The density of states near the Fermi level and net spin moment per atom of 6 films that contain cobalt were calculated with SIESTA at the PBE level and are collected in the table. Relaxation of the structures had been done with LDA ahead of these runs.

| crystal | crystal structure | film | DOS within 0.2 eV of the Fermi level (states/eV per atom) | net moment per atom (μB) |
|---|---|---|---|---|
| MnCo2Si(110) | Heusler | 5.8 Å | 0.81 | 1.0 |
| Co4Cu(001) | Immm | 18.2 Å | 0.99 | 1.3 |
| FeCoNiPt(110) | P4mm | 7.3 Å | 0.99 | 1.5 |
| CoNi2CuPt2(001) | – | 12 Å, Co at the surface | 1.23 | 0.6 |
| Fe2CoNi(110) | P4/mmm | 3.4 Å | 1.25 | 2.0 |
| CoIr(11-20) | R-3m | 9.2 Å | 1.43 | 0.9 |

The density of states near the Fermi level and the net spin moment per atom do not appear to be related here in any clear way. The largest net spin moment per atom belongs to Fe2CoNi(110) (2.0 μB), the smallest net spin moment per atom to CoNi2CuPt2(001) (0.6 μB).